The workflow computed transverse speed of sound and Young's modulus for 10 crystals that contain mercury. It used PBE as the method and the unnamed code as the program. The results are collected in the following table.

```
crystal             structure  transverse speed of sound (km/s)  Young's modulus (GPa)
HgReO3       cubic perovskite                               2.4                  187.8
HgSnCO                    R3m                               2.3                  118.3
FeHgPt2                P4/mmm                               1.6                  115.4
Be2CdHgS4                P3m1                               2.4                   72.2
Zn2CdHgS4                P3m1                               2.1                   59.1
Zn3HgTe2SeS                Cm                               1.9                   54.5
Ga2HgSe4                  I-4                               1.8                   46.0
CdHg3SeS3                Amm2                               1.5                   42.0
Hg6TeSe5                 P3m1                               1.3                   35.1
CdHgTeSe                 P3m1                               1.4                   35.1
```

As a rule, the Young's modulus is higher in crystals whose transverse speed of sound is higher. The tendency does not hold for every pair. For Zn2CdHgS4, the transverse speed of sound is higher than for FeHgPt2 (2.1 km/s and 1.6 km/s), but the Young's modulus is lower (59.1 GPa and 115.4 GPa). Consider the 5 crystals that contain selenium. Their Young's modulus averages 42.5 GPa. The remaining crystals average 110.6 GPa.